## Table of density and lattice parameter a for crystals of the Cu3Au type that contain palladium

8 crystals of the Cu3Au type that contain palladium with their density and lattice parameter a, calculated with LDA in VASP. Mean atomic mass follows from the formula, not from the calculations.

```
crystal,mean atomic mass (u),density (g/cm³),a (Å)
Pd3Pb,131.6,13.6,4.003
Pd3Sn,109.5,11.8,3.945
InPd3,108.5,11.8,3.938
TiPd3,91.8,10.8,3.837
ScPd3,91.1,10.1,3.909
AlPd3,86.6,10.3,3.821
MgPd3,85.9,9.9,3.869
Ni3Pd,70.6,10.5,3.550
```

Crystals with a larger lattice parameter a mostly have a higher mean atomic mass. Against the trend, ScPd3 has a larger lattice parameter a than TiPd3, 3.909 Å against 3.837 Å, while its mean atomic mass of 91.1 u is lower than the 91.8 u of TiPd3. Pd3Pb tops the table in lattice parameter a with 4.003 Å, and Ni3Pd comes last with 3.550 Å.